### Density, formation energy and lattice parameter a of crystals of space group Aem2 that contain sulfur

Calculations with r2SCAN in VASP gave the density, formation energy and lattice parameter a of 11 crystals of space group Aem2 that contain sulfur. The table below shows the results. The mean atomic mass was not computed in the calculations. It is derived from the formula.

| crystal | mean atomic mass (u) | density (g/cm³) | formation energy (eV/atom) | a (Å) |
|---|---|---|---|---|
| CuInS2 | 60.6 | 4.7 | −0.6136 | 7.84 |
| Cu2ZnSnS4 | 54.9 | 4.5 | −0.4986 | 7.68 |
| CdCu2GeS4 | 55.0 | 4.6 | −0.5049 | 7.67 |
| GaCuHg2S4 | 82.8 | 6.2 | −0.4478 | 8.07 |
| In2CdS4 | 67.2 | 4.3 | −0.7590 | 8.10 |
| ZnIn2S4 | 60.5 | 4.2 | −0.8085 | 7.77 |
| Zn2GaAgS4 | 54.6 | 4.4 | −0.7787 | 7.71 |
| Ga2HgS4 | 66.9 | 4.9 | −0.6517 | 7.87 |
| Mg2AlAgS4 | 39.0 | 2.9 | −1.2664 | 7.87 |
| InAgS2 | 71.7 | 4.8 | −0.5357 | 8.31 |
| ZnCu2GeS4 | 49.2 | 4.4 | −0.5679 | 7.51 |

Most crystals with a larger lattice parameter a also show a higher mean atomic mass. Compare Mg2AlAgS4 and CdCu2GeS4. The lattice parameter a is 7.87 Å for Mg2AlAgS4 and 7.67 Å for CdCu2GeS4. The mean atomic mass is 39.0 u for Mg2AlAgS4 and 55.0 u for CdCu2GeS4. So Mg2AlAgS4 has the larger lattice parameter a but the lower mean atomic mass. CuInS2 and Mg2AlAgS4 show how the mean atomic mass can differ at a similar lattice parameter a. The lattice parameter a is 7.84 Å and 7.87 Å. The mean atomic mass is 60.6 u and 39.0 u. The mean lattice parameter a is 7.67 Å for the 4 crystals that contain zinc. It is 7.96 Å for the rest.